**Formation energy and band gap of crystals that contain chlorine**

Listed here are 18 crystals that contain chlorine together with their formation energy and band gap, each obtained from a vdW-DF-cx calculation in SIESTA 5.4.2.

| crystal | structure | formation energy (eV/atom) | band gap (eV) |
|---|---|---|---|
| AlCuNCl | R3m | -0.19 | 0.0 |
| PdBrCl | R-3m | -0.48 | 0.0 |
| VInP2Cl2 | P-6m2 | -0.55 | 0.0 |
| NiCl2 | R-3m | -0.84 | 0.8 |
| HfBN2Cl | I-4m2 | -1.46 | 2.8 |
| CsNiCl3 | P6_3/mmc | -1.50 | 0.9 |
| AlCl3 | ReO3 type | -1.58 | 0.5 |
| KHgCl3 | cubic perovskite | -1.59 | 0.0 |
| K4ZnHgCl8 | Pm | -1.81 | 3.1 |
| CsPbCl3 | cubic perovskite | -1.81 | 2.0 |
| KAl2TlCl8 | Cmmm | -1.83 | 3.7 |
| Li4AgCl5 | I4/mmm | -1.87 | 2.2 |
| TiCl4 | P2/c | -1.90 | 2.4 |
| ZrHfCl8 | P2 | -2.12 | 3.5 |
| TiZnCl2O2 | Pmm2 | -2.16 | 2.0 |
| CsRb3Cl4 | Im-3m | -2.40 | 5.4 |
| LaYCl6 | P-6 | -2.61 | 3.9 |
| Ba2Cl2O | Ibam | -2.98 | 3.7 |

As a rule, though with some exceptions, the crystals with the larger band gaps have the lower formation energies. Not every pair follows the pattern. For K4ZnHgCl8 and TiZnCl2O2, the band gaps are 3.1 eV and 2.0 eV, so K4ZnHgCl8 has the larger band gap, yet the formation energies are -1.81 eV/atom and -2.16 eV/atom, and the formation energy of K4ZnHgCl8 is the higher one.